# Sulfur-doped crystals and their calculated gap between filled and empty levels and maximum atomic spin moment

For 11 sulfur-doped crystals we calculated the gap between filled and empty levels and maximum atomic spin moment with PBEsol in Quantum ESPRESSO, and the table collects the results.

```
crystal      crystal structure                                                               defect  gap between filled and empty levels (eV)  max. spin moment of an atom (μB)
Al3B5N8                     Cm                                            S-doped, cell of 32 atoms                                     0.110                             0.111
Mg4AsCl5                 P-62m                                            S-doped, cell of 30 atoms                                     0.058                             0.227
CrH12IN4Cl2               C2/m                                            S-doped, cell of 40 atoms                                     0.076                             2.452
MgF2                  P4_2/mnm     S-doped, −1% biaxial strain in the (001) plane, cell of 24 atoms                                     0.765                             0.478
Mg2SiGeN4                 P2_1                                            S-doped, cell of 32 atoms                                     0.000                             0.086
LiBrO4                       –                                     S-doped, sheet, cell of 24 atoms                                     0.226                             0.171
LiH2N                      I-4                                            S-doped, cell of 32 atoms                                     0.644                             0.247
Na2HCl                    R-3m  S-doped, −0.8% biaxial strain in the (0001) plane, cell of 28 atoms                                     0.000                             0.557
Cs2PdBr4                P4/mmm                                            S-doped, cell of 28 atoms                                     0.101                             0.394
TiSi5N8                     Pm                                            S-doped, cell of 28 atoms                                     0.000                             0.367
CsI3                      Pnma                                            S-doped, cell of 32 atoms                                     0.323                             0.238
```

Knowing the maximum atomic spin moment of a crystal here doesn't let you guess its gap between filled and empty levels. There is no clear pattern between them. For the 3 crystals that contain hydrogen, the maximum atomic spin moment averages 1.085 μB, compared with 0.259 μB for the remaining ones.